# Table: maximum gap near the Fermi level and distance to the site's neighbours for point defects in crystals that contain germanium

I calculated the maximum gap near the Fermi level and distance to the site's neighbours of 7 point defects in crystals that contain germanium with rVV10 in the unnamed plane-wave code. The results are in the table.

<table>
<tr><th>crystal</th><th>crystal structure</th><th>defect</th><th>max. gap near the Fermi level (eV)</th><th>mean distance to neighbours (Å)</th></tr>
<tr><td>PdGeS3</td><td>C2/m</td><td>25% Pt</td><td>0.973</td><td>2.37</td></tr>
<tr><td>GeSb2Te4</td><td>R3m</td><td>Y-doped, cell of 28 atoms</td><td>0.288</td><td>3.10</td></tr>
<tr><td>Ge2As2Te5</td><td>P-3m1</td><td>Sn-doped, cell of 36 atoms</td><td>0.292</td><td>3.13</td></tr>
<tr><td>GeAs2Te4</td><td>R-3m</td><td>Br-doped, cell of 28 atoms</td><td>0.278</td><td>3.13</td></tr>
<tr><td>GeBi2Te4</td><td>R3m</td><td>6.25% As</td><td>0.319</td><td>3.14</td></tr>
<tr><td>Sc2Ge2Te5</td><td>P-3m1</td><td>Sn-doped, cell of 36 atoms</td><td>0.764</td><td>3.16</td></tr>
<tr><td>Ge2Sb2Te5</td><td>P-3m1</td><td>7.14% Pb</td><td>0.335</td><td>3.24</td></tr>
</table>

Ge2Sb2Te5 with 7.14% Pb has the largest distance to the site's neighbours in the table (3.24 Å). The smallest distance to the site's neighbours belongs to PdGeS3 with 25% Pt (2.37 Å). I see no clear link between the distance to the site's neighbours and the maximum gap near the Fermi level here. For Sn-doped Ge2As2Te5 and Sn-doped Sc2Ge2Te5, the distance to the site's neighbours hardly differs (3.13 Å, 3.16 Å), while the maximum gap near the Fermi level does (0.292 eV, 0.764 eV).